We consider 15 films with (110) faces. Their ionisation energy, band gap and electron affinity were calculated at the HSE06+D3(BJ) level with VASP and are listed in the table. Relaxation of the crystal structures had been carried out earlier, with PBEsol.

| crystal | crystal structure | film | ionisation energy (eV) | band gap (eV) | electron affinity (eV) |
|---|---|---|---|---|---|
| LiAsSe2(110) | C2/m | 16.3 Å | 5.3 | 0.472 | 4.8 |
| GaCuSe2(110) | I-42d | 5.9 Å | 6.0 | 1.463 | 4.5 |
| BAs(110) | – | 14 Å, As at the surface | 5.5 | 1.026 | 4.5 |
| InSb(110) | zinc blende | 6.9 Å | 4.9 | 0.663 | 4.3 |
| CdGeAs2(110) | I-42d | 8.4 Å | 5.3 | 1.148 | 4.2 |
| AlSb(110) | zinc blende | 10.9 Å | 5.3 | 1.096 | 4.2 |
| InAs(110) | zinc blende | 10.7 Å | 5.2 | 1.312 | 3.9 |
| CuI(110) | zinc blende | 6.3 Å | 5.7 | 2.019 | 3.7 |
| Zn5S3O2(110) | – | 10 Å, O at the surface | 6.2 | 2.497 | 3.7 |
| ZnS(110) | zinc blende | 5.7 Å | 6.7 | 3.387 | 3.3 |
| SiC(110) | zinc blende | 15.4 Å, H-capped | 5.7 | 2.601 | 3.1 |
| Zn5Se2S3(110) | – | 10 Å, Se at the surface | 6.3 | 3.251 | 3.1 |
| SrTe(110) | rock salt | 9.4 Å | 4.7 | 2.467 | 2.2 |
| SnC(110) | zinc blende | 3.6 Å, H-capped | 5.5 | 3.962 | 1.6 |
| LiCl(110) | rock salt | 3.6 Å | 8.0 | 6.456 | 1.5 |

The band gap and the electron affinity broadly move in opposite directions: a larger band gap usually goes with a smaller electron affinity. An example that departs from the trend is GaCuSe2(110). Its band gap of 1.463 eV lies above the 1.096 eV of AlSb(110), yet its electron affinity is larger: 4.5 eV against 4.2 eV. Averaged over the 4 crystals that contain arsenic, the electron affinity is 4.3 eV. For the remaining crystals, the average is 3.2 eV. With almost equal band gaps (2.497 eV for Zn5S3O2(110), 2.467 eV for SrTe(110)), the two crystals still differ distinctly in electron affinity: 3.7 eV against 2.2 eV.